Minimum direct gap and volume per atom for a set of crystals that contain magnesium

Here we consider 11 crystals that contain magnesium and report their minimum direct gap and volume per atom, which were calculated at the PBE level with VASP 6.6.1. The column for mean atomic mass is derived from the chemical formula rather than from the calculations.

```
crystal,structure,mean atomic mass (u),minimum direct gap (eV),volume per atom (Å³)
MgAlGaO4,Imma,26.43,3.7,10.3
CaMgO2,Ama2,24.10,3.1,15.5
Mg2SO,P4/mmm,24.17,3.1,14.1
Mg4NbInO8,I-4,30.92,2.7,14.1
Mg3CdO4,C2/m,31.17,2.6,10.7
LiMgN,half-Heusler,15.08,2.3,10.4
LiMgP,P4/nmm,20.74,1.8,18.9
Mg3P2,Pn-3m,26.97,1.2,21.8
MgTe2,Pa-3,93.17,1.1,29.9
Mg5HgTe6,P3m1,90.64,0.8,34.9
Mg2Hg3Te4S,Cm,119.28,0.2,33.3
```

The minimum direct gap ranges from 0.2 eV for Mg2Hg3Te4S to 3.7 eV for MgAlGaO4. Crystals with a larger minimum direct gap tend to have a smaller volume per atom. Among the departures from this tendency is CaMgO2. Its minimum direct gap of 3.1 eV exceeds the 2.3 eV of LiMgN, whereas its volume per atom (15.5 Å³) is larger than the 10.4 Å³ found for LiMgN. The mean minimum direct gap is 0.7 eV among the 3 crystals that contain tellurium and 2.6 eV among the remaining ones. With PBE, calculated volumes are usually a little too large, and the densities correspondingly a little too small.